Gap between filled and empty levels, defect formation energy and maximum shift of a host atom for a set of point defects in crystals that contain silicon

Below are 14 point defects in crystals that contain silicon with their gap between filled and empty levels, defect formation energy and maximum shift of a host atom, all calculated with PBE using Quantum ESPRESSO.

```
crystal    crystal structure                                                      defect  gap between filled and empty levels (eV)  defect formation energy (eV)  max. shift of a host atom (Å)
ZrSi5N8                  I-4           Zr-on-Si antisite (site 2 of 2), cell of 28 atoms                                     2.643                         −1.59                          0.293
ZnSiN2                  P3m1                           Zn interstitial, cell of 37 atoms                                     0.725                          5.40                          1.163
TiSiC2                P6_3mc  Si-on-C antisite (next to 3 Si and 1 Ti), cell of 32 atoms                                     0.311                          1.94                          0.723
SiGeO4                  Cmmm         O vacancy (next to 2 Ge and 1 Si), cell of 23 atoms                                     1.993                          4.34                          0.167
Si3Pb2C5                  C2                           Pb interstitial, cell of 31 atoms                                     0.222                          9.00                          2.247
SiGe                    Pmma                                Si vacancy, cell of 31 atoms                                     0.000                          3.11                          0.293
Ge2SiN4               P2_1/m                   N vacancy (site 3 of 4), cell of 27 atoms                                     0.000                          2.39                          0.084
Si3N4                 P6_3/m                            N interstitial, cell of 29 atoms                                     0.757                          5.16                          0.803
Si5GeN8                  I-4         N vacancy (next to 1 Ge and 2 Si), cell of 27 atoms                                     0.301                          3.93                          0.341
HfSiC2                  P3m1         C vacancy (next to 1 Hf and 3 Si), cell of 31 atoms                                     0.000                          1.77                          0.222
Hf2SiGeO8                I-4                  O vacancy (next to 1 Ge), cell of 23 atoms                                     3.130                          3.76                          0.341
SiSn7                  P-43m                         Sn-on-Si antisite, cell of 32 atoms                                     0.000                          0.01                          0.190
SiC                      R3m            Si-on-C antisite (site 5 of 5), cell of 40 atoms                                     0.515                          4.17                          0.319
Si3Ge3N8                R-3m                         Si-on-Ge antisite, cell of 28 atoms                                     1.708                         −2.53                          0.069
```

The defect formation energy ranges from −2.53 eV for the Si-on-Ge antisite in Si3Ge3N8 to 9.00 eV for the Pb interstitial in Si3Pb2C5. As a tendency, the maximum shift of a host atom is larger where the defect formation energy is higher. Compare the O vacancy in SiGeO4 and the Si-on-C antisite in TiSiC2: the O vacancy in SiGeO4 has the higher defect formation energy (4.34 eV, 1.94 eV), but the smaller maximum shift of a host atom (0.167 Å, 0.723 Å). The tendency fails for the N vacancy in Ge2SiN4 and the Zr-on-Si antisite in ZrSi5N8 too. With 2.39 eV against −1.59 eV, the defect formation energy of the N vacancy in Ge2SiN4 is higher, yet its maximum shift of a host atom, 0.084 Å, is smaller than the 0.293 Å found for the Zr-on-Si antisite in ZrSi5N8.

Defect energies here are for neutral defects, with atoms exchanged with the pure elements.